# Density of states near the Fermi level, change in volume per atom and distance to the site's neighbours of point defects in crystals that contain selenium

Below are 10 point defects in crystals that contain selenium with their density of states near the Fermi level, change in volume per atom and distance to the site's neighbours. The values come from calculations with rev-vdW-DF2, run in VASP.

```
crystal    crystal structure                      defect  DOS within 0.4 eV of the Fermi level (states/eV per atom)  change in volume (%)  mean distance to neighbours (Å)
TaMoSe2S2              P-6m2  Fe-doped, cell of 24 atoms                                                        0.3                -2.459                           2.3537
Mo4Te5Se3                 Pm                       10% P                                                        0.4                -2.336                           2.4376
MoSnSe4                P-6m2   P-doped, cell of 24 atoms                                                        0.4                -2.203                           2.4655
TaMoSe4                P-6m2   W-doped, cell of 24 atoms                                                        0.4                 0.064                           2.5548
Nb2WMoSe8               Pmm2  Br-doped, cell of 24 atoms                                                        0.3                 0.439                           2.6824
Pt3TeSe5                P3m1  Al-doped, cell of 36 atoms                                                        0.3                 0.479                           2.5924
TaWSeS3                 P3m1  Sb-doped, cell of 24 atoms                                                        0.6                 0.960                           2.8063
PtTeSe                  C2/m                    12.5% In                                                        0.3                 1.642                           2.7619
GeSe2              CdI2 type                     12.5% P                                                        0.3                 1.716                           2.4784
PdSe2                   Pa-3                    12.5% Sb                                                        0.6                 2.003                           2.6370
```

The distance to the site's neighbours and the change in volume per atom tend to rise together. A larger distance to the site's neighbours mostly goes with a larger change in volume per atom. Compare Br-doped Nb2WMoSe8 and GeSe2 with 12.5% P. Br-doped Nb2WMoSe8 has a larger distance to the site's neighbours, 2.6824 Å against 2.4784 Å. Yet its change in volume per atom is smaller, 0.439 % against 1.716 %. P-doped MoSnSe4 and GeSe2 with 12.5% P have nearly the same distance to the site's neighbours, 2.4655 Å and 2.4784 Å. Their change in volume per atom differs clearly: -2.203 % against 1.716 %.